The following table contains the outward shift of the neighbours, maximum shift of a host atom and defect formation energy of 9 point defects in crystals that contain titanium. These values were obtained by calculation with PET-OMAD-S, run in UPET.

\begin{tabular}{lrrrrr}
\hline
crystal & crystal structure & defect & mean outward shift of neighbours (Å) & max. shift of a host atom (Å) & defect formation energy (eV) \\
\hline
Ti5CN4 & C2/m & Ti vacancy (next to 1 C and 5 N), cell of 29 atoms & 0.06 & 0.1 & 4.445 \\
HfTi2N3 & P-3m1 & N vacancy (next to 3 Hf and 3 Ti), cell of 23 atoms & 0.04 & 0.1 & 3.144 \\
Ti3AlN4 & P-43m & Al vacancy, cell of 31 atoms & 0.30 & 0.3 & 2.598 \\
Ti4AlCdC2 & P-6m2 & Al-on-Cd antisite, cell of 32 atoms & -0.01 & 0.0 & -0.392 \\
TiZnGa2 & P4/mmm & Zn-on-Ti antisite, cell of 32 atoms & -0.02 & 0.1 & 2.474 \\
HfTi3N4 & R-3m & Ti vacancy (site 2 of 2), cell of 31 atoms & 0.07 & 0.1 & 3.754 \\
HfTi3C2N2 & Pmm2 & Hf vacancy, cell of 31 atoms & 0.04 & 0.1 & 6.155 \\
TiMoSi2 & Pmn2\_1 & Mo-on-Ti antisite, cell of 32 atoms & 0.00 & 0.0 & 1.049 \\
HfTi2NbN4 & C2/m & N vacancy (next to 2 Hf, 1 Nb and 3 Ti), cell of 31 atoms & 0.03 & 0.1 & 2.764 \\
\hline
\end{tabular}

On the whole, where the outward shift of the neighbours was larger, the maximum shift of a host atom was larger too. One exception was the Mo-on-Ti antisite in TiMoSi2, whose outward shift of the neighbours of 0.00 Å was larger than the -0.02 Å of the Zn-on-Ti antisite in TiZnGa2, while its maximum shift of a host atom, 0.0 Å, was smaller than that of the Zn-on-Ti antisite in TiZnGa2, 0.1 Å. Defect energies were computed for neutral defects, with atoms exchanged against the pure elements.